We computed band gaps with G0W0@PBEsol in VASP 6.6.1 for 10 crystals that contain titanium, and the table gives the results. For the structures, we relied on a prior relaxation with PBEsol. The mean atomic mass simply comes from the formula and is not an output of the calculations.

```json
[
  {"crystal": "TiNiSn (half-Heusler)", "band gap (eV)": 0.69, "mean atomic mass (u)": 75.1},
  {"crystal": "TiPtSi (half-Heusler)", "band gap (eV)": 1.31, "mean atomic mass (u)": 90.3},
  {"crystal": "TiSiC2 (R3m)", "band gap (eV)": 1.75, "mean atomic mass (u)": 25.0},
  {"crystal": "TiO2 (fluorite)", "band gap (eV)": 2.40, "mean atomic mass (u)": 26.6},
  {"crystal": "SrTiO3 (P4mm)", "band gap (eV)": 3.46, "mean atomic mass (u)": 36.7},
  {"crystal": "KLaTi2O6 (I-42m)", "band gap (eV)": 3.50, "mean atomic mass (u)": 37.0},
  {"crystal": "ZrTiO4 (P-4m2)", "band gap (eV)": 3.95, "mean atomic mass (u)": 33.8},
  {"crystal": "Li2TiO3 (Immm)", "band gap (eV)": 4.04, "mean atomic mass (u)": 18.3},
  {"crystal": "BaSrHfTiO6 (F-43m)", "band gap (eV)": 4.12, "mean atomic mass (u)": 54.7},
  {"crystal": "Mg2HfTiO6 (R3)", "band gap (eV)": 6.09, "mean atomic mass (u)": 37.1}
]
```

The band gap runs from 0.69 eV for TiNiSn up to 6.09 eV for Mg2HfTiO6. For these crystals, the band gap does not follow the mean atomic mass in any consistent way. SrTiO3 and Mg2HfTiO6 have nearly the same mean atomic mass (36.7 u and 37.1 u), but clearly different band gaps: 3.46 eV against 6.09 eV. Taking the 7 crystals that contain oxygen on their own gives a mean band gap of 3.94 eV, against 1.25 eV for the others.